# Calculated volume per atom and formation energy for crystals of four elements

The 10 crystals of four elements in this table are compared by volume per atom and formation energy. The calculations used revPBE and were run in the unnamed code.

```
crystal      structure  volume per atom (Å³)  formation energy (eV/atom)
Fe4NiPd3B8          Cm                 8.950                       -0.19
Sc2Co3Ru3C2      P-4m2                12.541                       -0.29
Sc2Fe3Ru3C2      P-4m2                12.691                       -0.21
Sc2Ni3Ru3C2      P-4m2                12.790                       -0.30
Sc2Cu3Ru3C2      P-4m2                13.349                       -0.08
Ti3Ni3SiGe2      P-62m                13.961                       -0.69
KLaRuO4           I4mm                14.092                       -1.76
KLaHf2O6        P4/mmm                14.404                       -3.06
Ba2PbBiO6         C2/m                17.111                       -1.60
Ba2PbBiS6         C2/m                29.554                       -0.79
```

No crystal in the table exceeds the formation energy of Sc2Cu3Ru3C2, which is -0.08 eV/atom, and none falls below that of KLaHf2O6, which is -3.06 eV/atom. As a rule, a higher formation energy goes with a smaller volume per atom, though not in every case.

Sc2Cu3Ru3C2 and Sc2Co3Ru3C2 run against this tendency. Although the formation energy of Sc2Cu3Ru3C2 is higher, -0.08 eV/atom as against -0.29 eV/atom, its volume per atom (13.349 Å³) is larger than that of Sc2Co3Ru3C2 (12.541 Å³). Another exception is Ba2PbBiS6. Its formation energy of -0.79 eV/atom is higher than the -1.76 eV/atom of KLaRuO4, yet its volume per atom, 29.554 Å³, is larger than that of KLaRuO4 (14.092 Å³). The 3 crystals that contain oxygen have a mean formation energy of -2.14 eV/atom. For the others the mean is -0.36 eV/atom.